We consider 17 films with (10-10) faces. Their density of states near the Fermi level and mean nearest-neighbour distance, given in the table, are results of LDA calculations carried out in VASP.

| crystal | crystal structure | film | DOS within 0.2 eV of the Fermi level (states/eV per atom) | mean nearest-neighbour distance (Å) |
|---|---|---|---|---|
| SmTe(10-10) | NiAs type | 7.6 Å | 5.175 | 3.11 |
| PtIr(10-10) | R-3m | 4.7 Å | 1.356 | 2.52 |
| CuSn(10-10) | NiAs type | 10.6 Å | 0.468 | 2.54 |
| CuPd(10-10) | – | 9 Å, Cu at the surface | 0.793 | 2.49 |
| NiPt(10-10) | R-3m | 3.8 Å | 1.909 | 2.45 |
| PdSb(10-10) | NiAs type | 3.5 Å | 0.749 | 2.63 |
| Pd(10-10) | – | 9 Å, Pd at the surface | 1.657 | 2.65 |
| Ba2TiNbS6(10-10) | P-3m1 | 11.5 Å | 0.108 | 2.54 |
| Ru(10-10) | hcp | 11.6 Å | 1.123 | 2.60 |
| TiMoN2(10-10) | P-3m1 | 7.3 Å | 0.570 | 2.06 |
| Ag2F(10-10) | CdI2 type | 12.5 Å | 0.112 | 2.33 |
| CuO(10-10) | wurtzite | 10.8 Å | 1.024 | 1.86 |
| AgAuSn2(10-10) | – | 7 Å, Sn at the surface | 0.555 | 2.73 |
| Hf2CN(10-10) | P-3m1 | 5.4 Å | 0.737 | 2.17 |
| W2Mo(10-10) | P-3m1 | 15.4 Å | 0.601 | 2.63 |
| ZrMo2N3(10-10) | P6_322 | 4.3 Å | 0.656 | 2.05 |
| YSc2N3(10-10) | P-3m1 | 8.4 Å | 0.357 | 2.08 |

For these crystals, knowing the density of states near the Fermi level tells us little about the mean nearest-neighbour distance. Of the crystals in the table, SmTe(10-10) has the largest mean nearest-neighbour distance, at 3.11 Å, and CuO(10-10) the smallest, at 1.86 Å.